Calculations with LDA in SIESTA 5.4.2 gave the densities of states near the Fermi level shown here. The set covers 16 crystals of three elements. Structures come from an earlier relaxation with r2SCAN. Mean atomic mass comes from the formula, not from the calculations.

| crystal | mean atomic mass (u) | DOS within 0.2 eV of the Fermi level (states/eV per atom) |
|---|---|---|
| CuPt4Ir (I422) | 172.68 | 1.23 |
| Hf2TlC (P6_3/mmc) | 143.34 | 0.25 |
| TlCuTe2 (I-42d) | 130.78 | 0.12 |
| MgGaAu2 (P6_3/mmc) | 121.99 | 0.22 |
| Ta3VC2 (P3m1) | 102.97 | 0.34 |
| Ta2CS (P6_3/mmc) | 101.49 | 0.41 |
| Ta2SiGe3 (C2) | 101.31 | 0.30 |
| InPd2P (Pmn2_1) | 89.66 | 0.28 |
| CuRuMo2 (P4mm) | 89.13 | 1.04 |
| Mg2Cd3Ag3 (P-6m2) | 88.68 | 0.30 |
| Cu3SbSe4 (I-42m) | 78.54 | 0.31 |
| Ti2RuMo2 (I4/mmm) | 77.74 | 0.49 |
| NiPdGe2 (P2_1/m) | 77.59 | 0.35 |
| Ga5As4N (Imm2) | 66.23 | 0.02 |
| Co6NiRu (Pmm2) | 64.17 | 1.21 |
| TiNiSi2 (Pmn2_1) | 40.68 | 0.39 |

The density of states near the Fermi level spans from 0.02 states/eV per atom for Ga5As4N to 1.23 states/eV per atom for CuPt4Ir. No clear trend links the density of states near the Fermi level to the mean atomic mass here.

Mean density of states near the Fermi level: 0.91 states/eV per atom for the 3 crystals that contain ruthenium, 0.35 states/eV per atom for the others. InPd2P and CuRuMo2 nearly match in mean atomic mass (89.66 u, 89.13 u). In density of states near the Fermi level they are well apart (0.28 states/eV per atom, 1.04 states/eV per atom).